Calculated values of the change in volume per atom and distance to the site's neighbours are presented for 13 point defects in crystals that contain tungsten. The calculations were carried out with UPET 0.3.1 at the PET-OMAD-S level.

| crystal | crystal structure | defect | change in volume (%) | mean distance to neighbours (Å) |
|---|---|---|---|---|
| W7Mo | P-4m2 | 14.3% Zr | 3.22 | 2.959 |
| NbAl6W | P4/mmm | 2.08% Zn | 0.03 | 2.790 |
| Rh3W | P6_3/mmc | Ta-doped, cell of 24 atoms | 0.44 | 2.717 |
| W2MoSi4Ge2 | C2 | Al-doped, cell of 27 atoms | 0.41 | 2.664 |
| WMoSi4 | P2_1/m | As-doped, cell of 24 atoms | 0.83 | 2.645 |
| WMoN2 | P3m1 | 11.1% Sb | 2.01 | 2.432 |
| TaWMoP3 | Cm | 16.7% C | -4.38 | 2.342 |
| Hf2Ti2WC5 | R3m | 20% B | 2.56 | 2.321 |
| Ta3VW2N6 | Pmm2 | 16.7% O | 0.72 | 2.253 |
| WN | WC type | 25% O, +0.8% biaxial strain in the (0001) plane | 1.65 | 2.253 |
| NbW2CN2 | Amm2 | 10% O | 0.35 | 2.243 |
| NbWMoC3 | P3m1 | B-doped, cell of 24 atoms | 0.78 | 2.242 |
| W2MoN3 | P-62c | V-doped, cell of 36 atoms | -0.85 | 2.153 |

The change in volume per atom and the distance to the site's neighbours do not appear to be related in any systematic way here. The mean distance to the site's neighbours is 2.267 Å for the 5 crystals that contain nitrogen and 2.585 Å for all others.